# Tabulated minimum direct gap, transverse speed of sound and density for crystals of three elements

Here we turn to 13 crystals of three elements. Their minimum direct gap, transverse speed of sound and density, as listed in the table, come from calculations with r2SCAN+D4 performed in the unnamed code.

| crystal | minimum direct gap (eV) | transverse speed of sound (km/s) | density (g/cm³) |
|---|---|---|---|
| Ga3InAs4 (P-43m) | 0.64 | 2.767 | 5.430 |
| GaAlSb2 (R3m) | 0.72 | 2.626 | 4.900 |
| CaMg2Bi2 (P-3m1) | 1.19 | 2.176 | 5.655 |
| GaAlSb2 (Pmn2_1) | 1.22 | 2.629 | 4.901 |
| GaAlAs2 (R3m) | 1.41 | 3.204 | 4.534 |
| GaAlP2 (Pmn2_1) | 1.87 | 4.098 | 3.259 |
| CaMg2Sb2 (P-3m1) | 2.04 | 2.780 | 3.924 |
| K3SI (R3) | 2.27 | 1.592 | 2.154 |
| CaMg2As2 (P-3m1) | 2.39 | 3.480 | 3.436 |
| CaMg2N2 (P-3m1) | 2.82 | 5.297 | 2.990 |
| Na3SI (Pm-3m) | 3.17 | 2.245 | 2.596 |
| Li3SI (R3) | 4.14 | 2.457 | 2.850 |
| Rb4Br3Cl (Im-3m) | 5.04 | 1.704 | 3.811 |

The transverse speed of sound gives little indication of the minimum direct gap here. At the upper end of the transverse speed of sound values stands CaMg2N2 with 5.297 km/s. The lower end is held by K3SI, with 1.592 km/s. The 3 crystals that contain sulfur have a mean transverse speed of sound of 2.098 km/s, compared with 3.076 km/s for the rest. The series CaMg2As2 3.480 km/s, CaMg2Sb2 2.780 km/s, CaMg2Bi2 2.176 km/s descends one group of the periodic table, and the transverse speed of sound decreases steadily along it.